I calculated the density of states near the Fermi level, band gap and mean nearest-neighbour distance of 14 crystals that contain nitrogen with LDA, running CP2K, and set out the values in the table below. I have included the mean atomic mass for reference. It is taken from the formula, not computed.

| crystal | structure | DOS within 0.2 eV of the Fermi level (states/eV per atom) | band gap (eV) | mean nearest-neighbour distance (Å) | mean atomic mass (u) |
|---|---|---|---|---|---|
| ScB3N4 | Imm2 | 0.20 | 0.0 | 1.5154 | 16.68 |
| Ni4N | P-43m | 0.87 | 0.0 | 1.7156 | 49.76 |
| B2PN | P-3m1 | 0.28 | 0.0 | 1.9027 | 16.65 |
| CdSiN2 | P-6m2 | 0.40 | 0.0 | 1.9338 | 42.13 |
| AlGaAsN | R3m | 0.13 | 0.0 | 2.0400 | 46.41 |
| Ga3AsN2 | I-4m2 | 0.09 | 0.0 | 2.0559 | 52.02 |
| Mg2MoN2Cl | P-6m2 | 0.34 | 0.0 | 2.1733 | 34.67 |
| ZrMoN2 | P-3m1 | 0.32 | 0.0 | 2.1966 | 53.80 |
| Ti2AlN | P6_3/mmc | 0.44 | 0.0 | 2.2301 | 34.18 |
| Zr4CN2 | I4/mmm | 0.50 | 0.0 | 2.2380 | 57.85 |
| AlGa3Bi3N | Pmm2 | 0.44 | 0.0 | 2.4537 | 109.64 |
| LaN2 | fluorite | 1.33 | 0.0 | 2.4888 | 55.64 |
| In4Sb3N | P-4m2 | 0.21 | 0.0 | 2.5873 | 104.82 |
| Ca6PbBiN2 | Fm-3m | 0.43 | 0.0 | 2.6016 | 68.47 |

By and large, mean nearest-neighbour distance and mean atomic mass move in the same direction in this table. Consider Ti2AlN and Ni4N. The mean nearest-neighbour distance is 2.2301 Å for Ti2AlN and 1.7156 Å for Ni4N, so Ti2AlN has the larger mean nearest-neighbour distance. Its mean atomic mass, however, is lower: 34.18 u, as against 49.76 u. I find another exception in Mg2MoN2Cl and AlGaAsN. With a mean nearest-neighbour distance of 2.1733 Å, Mg2MoN2Cl exceeds AlGaAsN (2.0400 Å), but the mean atomic mass of Mg2MoN2Cl, 34.67 u, is lower than the 46.41 u found for AlGaAsN. I find AlGa3Bi3N and LaN2 almost equal in mean nearest-neighbour distance (2.4537 Å and 2.4888 Å), yet far apart in mean atomic mass (109.64 u and 55.64 u).